# Distance to the site's neighbours, density of states near the Fermi level and change in volume per atom of point defects in crystals that contain platinum

This table gives distance to the site's neighbours, density of states near the Fermi level and change in volume per atom for 8 point defects in crystals that contain platinum. The values are not measured. They were calculated with PBEsol, using the unnamed code.

| crystal | crystal structure | defect | mean distance to neighbours (Å) | DOS within 0.4 eV of the Fermi level (states/eV per atom) | change in volume (%) |
|---|---|---|---|---|---|
| CoPtO2 | R-3m | 14.3% Ag | 2.090 | 0.261 | 0.927 |
| PtSi | Pnma | 12.5% Pd, −2% biaxial strain in the (001) plane | 2.638 | 0.250 | -0.041 |
| Pt2Si | I4/mmm | 12.5% Zn | 2.711 | 0.333 | 0.699 |
| AgPt3 | Cu3Au type | 16.7% Ga | 2.782 | 0.560 | -0.498 |
| MgPd2Pt5 | I4/mmm | In-doped, cell of 32 atoms | 2.798 | 0.864 | 1.011 |
| Pt2SiGe | Pm | 25% Sb | 2.822 | 0.301 | 3.441 |
| GaPt5P | P4/mmm | Cd-doped, cell of 28 atoms | 2.826 | 0.255 | 0.951 |
| In2Pt | antifluorite | 25% Sn | 2.955 | 0.319 | 6.708 |

In2Pt with 25% Sn has the largest distance to the site's neighbours, 2.955 Å. CoPtO2 with 14.3% Ag has the smallest, 2.090 Å. As a rule of thumb for this table, the larger the change in volume per atom, the larger the distance to the site's neighbours. Not every pair of crystals follows it. CoPtO2 with 14.3% Ag and AgPt3 with 16.7% Ga do not follow this tendency. CoPtO2 with 14.3% Ag has the larger change in volume per atom (0.927 % against -0.498 %), but its distance to the site's neighbours is smaller (2.090 Å against 2.782 Å).